We consider 18 crystals of space group Amm2 that contain tin. Their volume per atom and formation energy were calculated at the r2SCAN level with VASP and are listed in the table.

| crystal | volume per atom (Å³) | formation energy (eV/atom) |
|---|---|---|
| Ba3Ti2SnO9 | 13.44 | −3.1364 |
| Lu3In2Pt3Sn | 20.74 | −1.1166 |
| La2Zn6Ge2Sn | 20.08 | −0.4712 |
| Ni2Pd4Sn3 | 16.17 | −0.3421 |
| Si22SnC | 19.58 | 0.0793 |
| CdSnP2 | 25.79 | −0.0869 |
| SnPbBi2Cl2O4 | 19.28 | −1.4175 |
| La2Zn6GeSn2 | 21.02 | −0.4378 |
| Th3Co3SnPb2 | 21.69 | −0.3269 |
| CdSnSb2 | 35.22 | −0.0359 |
| TiSnO3 | 12.69 | −2.4796 |
| CsSnIBr2 | 42.27 | −1.3773 |
| Zn2Cu4GeSnSe8 | 22.47 | −0.4515 |
| CdCu2SnSe2S2 | 22.84 | −0.4885 |
| KScSn2O6 | 13.28 | −2.1966 |
| Hf2SnPb3O9 | 14.07 | −2.4468 |
| Ba3SrSn2O8 | 16.10 | −2.6489 |
| Ba2TiSnO6 | 13.73 | −2.9548 |

As a rule, though not without exceptions, the crystals with the larger volumes per atom also show the higher formation energies. CsSnIBr2 runs against this trend. Its volume per atom is larger than that of Si22SnC (42.27 Å³ against 19.58 Å³), yet its formation energy is lower (−1.3773 eV/atom against 0.0793 eV/atom). Taking only the 7 crystals that contain oxygen, the mean volume per atom comes to 14.66 Å³. Over all other entries it is 24.35 Å³.